# Calculated change in volume per atom and distance to the site's neighbours across point defects in crystals that contain silver

We run VASP with PBEsol on 8 point defects in crystals that contain silver and report their calculated change in volume per atom and distance to the site's neighbours in the table.

<table>
<tr><th>crystal</th><th>crystal structure</th><th>defect</th><th>change in volume (%)</th><th>mean distance to neighbours (Å)</th></tr>
<tr><td>LaAgPb5</td><td>P4/mmm</td><td>Ca-doped, cell of 28 atoms</td><td>−0.2</td><td>3.44</td></tr>
<tr><td>Mg3InAg4</td><td>R-3m</td><td>Cu-doped, cell of 32 atoms</td><td>−0.8</td><td>3.00</td></tr>
<tr><td>Al4Ag3</td><td>I4/mmm</td><td>6.67% Au</td><td>0.2</td><td>2.89</td></tr>
<tr><td>Ag</td><td>fcc</td><td>6.25% Pt</td><td>−0.8</td><td>2.84</td></tr>
<tr><td>AgI</td><td>wurtzite</td><td>12.5% Zn</td><td>1.0</td><td>2.84</td></tr>
<tr><td>Ag2S</td><td>Cmcm</td><td>Cl-doped, −2.4% biaxial strain in the (001) plane, cell of 24 atoms</td><td>5.3</td><td>2.81</td></tr>
<tr><td>Ga3AgAs2Se2</td><td>P-4m2</td><td>Al-doped, cell of 32 atoms</td><td>0.0</td><td>2.44</td></tr>
<tr><td>Ag5Pb2O6</td><td>P-31m</td><td>C-doped, cell of 26 atoms</td><td>−0.7</td><td>2.15</td></tr>
</table>

Compare Ag with 6.25% Pt and Cl-doped Ag2S: the distance to the site's neighbours is almost equal (2.84 Å, 2.81 Å), whereas the change in volume per atom differs clearly (−0.8 %, 5.3 %). We find no clear link between the distance to the site's neighbours and the change in volume per atom in this set.